# Table: minimum direct gap, density and volume per atom for crystals that contain potassium

What follows are 6 crystals that contain potassium with their minimum direct gap, density and volume per atom. Every value comes from our own r2SCAN+SOC calculations in the unnamed plane-wave code.

```
crystal   structure  minimum direct gap (eV)  density (g/cm³)  volume per atom (Å³)
KHf2BiO6      Fm-3m                     0.83              8.4                13.871
KTi2BiO6      Fm-3m                     1.53              6.2                11.809
KAgPdBr4       Pmmm                     1.12              4.5                29.905
K2InBO4       F-43m                     2.69              3.5                15.865
K2ScBO4       F-43m                     3.62              2.7                15.095
K4CdP2         R-3m                     1.24              2.2                36.076
```

The volume per atom and the density mostly move in opposite directions here, with a few crystals out of step. For KAgPdBr4 and K2ScBO4 the rule breaks down. The volume per atom is 29.905 Å³ for KAgPdBr4 and 15.095 Å³ for K2ScBO4, while the density is 4.5 g/cm³ for KAgPdBr4 and 2.7 g/cm³ for K2ScBO4, so the density of KAgPdBr4 is higher.

The mean atomic mass of KAgPdBr4 is 81.9 u, against 24.7 u for K2ScBO4. That is why KAgPdBr4 is the denser of the two even though its volume per atom is larger, as density is mean atomic mass divided by volume per atom. No crystal in the table has a volume per atom above that of K4CdP2 (36.076 Å³) or below that of KTi2BiO6 (11.809 Å³).